## Calculated lattice parameter c, formation energy and volume per atom for crystals of the NiAs type

Here are 15 crystals of the NiAs type. The columns show lattice parameter c, formation energy and volume per atom. These are calculated values. The method is PET-OMat-S, and the program is UPET. One column is not computed: the mean atomic mass. It is taken from the formula.

| crystal | mean atomic mass (u) | c (Å) | formation energy (eV/atom) | volume per atom (Å³) |
|---|---|---|---|---|
| CrP | 41 | 6.016 | -0.5102 | 12.289 |
| RhSn | 111 | 5.724 | -0.4510 | 19.613 |
| CuBi | 136 | 5.140 | 0.1277 | 21.796 |
| MoP | 63 | 6.455 | -0.5868 | 14.524 |
| CdTe | 120 | 7.133 | -0.2491 | 29.282 |
| FePd | 81 | 8.682 | 0.0027 | 13.863 |
| TiSe | 63 | 6.736 | -1.0905 | 17.232 |
| WP | 107 | 6.498 | -0.3154 | 14.613 |
| BiSe | 144 | 8.405 | -0.1385 | 28.116 |
| RhBi | 156 | 5.738 | -0.1434 | 21.570 |
| NiBi | 134 | 5.180 | -0.0060 | 19.557 |
| AuBi | 203 | 5.688 | -0.0432 | 26.267 |
| ZrSi | 60 | 6.805 | -0.4965 | 20.785 |
| BeTe | 68 | 6.059 | 0.1381 | 19.564 |
| GdN | 86 | 6.080 | -1.3191 | 15.766 |

A larger volume per atom mostly goes with a higher mean atomic mass. The link is not strict. Not every pair fits. ZrSi has the larger volume per atom, 20.785 Å³ compared with 14.613 Å³ for WP. Its mean atomic mass, 60 u, is lower than the 107 u of WP. CdTe and RhBi break the tendency too. CdTe has the larger volume per atom, with 29.282 Å³ against 21.570 Å³. Yet its mean atomic mass is lower. It is 120 u, against 156 u for RhBi. NiBi and BeTe are close in volume per atom, with 19.557 Å³ and 19.564 Å³. They differ clearly in mean atomic mass. The values are 134 u and 68 u. 3 of the crystals contain phosphorus. Their mean volume per atom is 13.809 Å³. For the others it is 21.118 Å³. CdTe has the largest volume per atom in the table, at 29.282 Å³. CrP has the smallest, at 12.289 Å³.